**Calculated formation energy, density and volume per atom of crystals of three elements**

The table below lists the formation energy, density and volume per atom of 10 crystals of three elements, all calculated with SevenNet-0 in SevenNet 0.13.0.

| crystal | formation energy (eV/atom) | density (g/cm³) | volume per atom (Å³) |
|---|---|---|---|
| SiSnC (P3m1) | 0.5440 | 5.07 | 17.3 |
| Co6Cu5Ru3 (P3m1) | 0.1352 | 9.60 | 12.0 |
| In2Cd5Ag (I4/mmm) | 0.0244 | 8.10 | 23.0 |
| In4BP5 (Cm) | −0.0761 | 4.59 | 22.6 |
| NbV5Pt2 (P-4m2) | −0.3999 | 10.43 | 14.7 |
| LaCo2P2 (I4/mmm) | −1.0306 | 6.62 | 16.0 |
| LaLuO3 (I4/mcm) | −3.4774 | 8.21 | 14.6 |
| CsAgF2 (R-3m) | −1.7369 | 5.48 | 21.1 |
| HfTiSe4 (Pc) | −1.0726 | 6.48 | 23.2 |
| MgZn3S4 (P3m1) | −0.9537 | 3.46 | 20.9 |

Knowing the volume per atom of a crystal here tells us little about its formation energy, since the two do not appear to be related in any clear way. The formation energy is highest for SiSnC (0.5440 eV/atom) and lowest for LaLuO3 (−3.4774 eV/atom). With a volume per atom of 14.7 Å³ for NbV5Pt2 and 14.6 Å³ for LaLuO3, the two crystals are close in this respect, but their formation energy values of −0.3999 eV/atom and −3.4774 eV/atom are clearly apart.